Here are 10 cadmium-doped crystals that contain silicon with their distance to the site's neighbours, change in volume per atom and substitution energy. The values come from PBEsol calculations run in VASP 6.6.1.

| crystal | crystal structure | defect | mean distance to neighbours (Å) | change in volume (%) | substitution energy (eV) |
|---|---|---|---|---|---|
| Ga4SiPb | R3m | Cd-doped, cell of 24 atoms | 2.949 | −1.7 | −0.069 |
| Sc2AlSi2 | P4/mbm | Cd-doped, cell of 30 atoms | 2.665 | 1.0 | 0.406 |
| ZnSiAs2 | I-42d | Cd-doped, cell of 32 atoms | 2.571 | 1.4 | 0.435 |
| SrAl2Si2 | P-3m1 | Cd-doped, cell of 30 atoms | 2.647 | 1.1 | 0.617 |
| Hf2ZnCuSi4 | P-4m2 | Cd-doped, cell of 32 atoms | 2.620 | 1.4 | 1.054 |
| ZnSiO3 | R32 | Cd-doped, cell of 40 atoms | 2.098 | 2.0 | 1.589 |
| TiPd2WSi4 | P4/mmm | Cd-doped, cell of 32 atoms | 2.887 | 1.7 | 1.879 |
| Pd2Si | I4/mmm | Cd-doped, +1.5% biaxial strain in the (001) plane, cell of 24 atoms | 2.736 | 1.1 | 2.072 |
| SiC | P6_3mc | Cd-doped, cell of 32 atoms | 2.159 | 2.9 | 5.698 |
| HfSiO4 | I4_1/amd | Cd-doped, cell of 36 atoms | 2.314 | 1.8 | 12.147 |

The substitution energy ranges from −0.069 eV for Cd-doped Ga4SiPb up to 12.147 eV for Cd-doped HfSiO4. There is a general tendency for the substitution energy to be higher where the change in volume per atom is larger, with some exceptions. A case that breaks the pattern is Cd-doped ZnSiAs2. Its change in volume per atom is larger than that of Cd-doped Pd2Si (1.4 % vs. 1.1 %), and still its substitution energy is lower, 0.435 eV against 2.072 eV for Cd-doped Pd2Si.

The defects are neutral, and their energies refer to atoms exchanged with the pure elements.